Table of maximum atomic spin moments, crystals of space group Amm2

Calculations with LDA in GPAW gave the maximum atomic spin moments shown here. The set covers 11 crystals of space group Amm2. Before these calculations, the geometries were relaxed with PBEsol. The mean atomic mass was not computed in these runs. It is set by the composition.

\begin{tabular}{lrr}
\hline
crystal & mean atomic mass (u) & max. spin moment of an atom (μB) \\
\hline
Ti3Mn3InBi & 79.0 & 1.918 \\
YFeNi2Pt2 & 108.7 & 2.438 \\
Sr2Fe4P3Br3 & 60.9 & 2.075 \\
FeNiB2 & 34.0 & 0.694 \\
MgV2ZnO6 & 28.8 & 0.976 \\
BaSrFe4P3Br3 & 65.1 & 2.112 \\
Ti3Mn3InAs & 62.3 & 2.018 \\
MnZn3Te3Se & 89.1 & 4.130 \\
Mn5FeGe2 & 59.5 & 1.460 \\
Co3Pd2RuSi3 & 63.9 & 0.294 \\
Ba2Fe4P3Br3 & 69.2 & 2.188 \\
\hline
\end{tabular}

Of all entries, MnZn3Te3Se shows the largest maximum atomic spin moment, 4.130 μB. At the other end is Co3Pd2RuSi3, with 0.294 μB. In most cases, where the maximum atomic spin moment is larger, the mean atomic mass is higher. Compare Mn5FeGe2 and Co3Pd2RuSi3. Mn5FeGe2 has the larger maximum atomic spin moment, 1.460 μB against 0.294 μB. Its mean atomic mass, 59.5 u, is still lower than the 63.9 u of Co3Pd2RuSi3.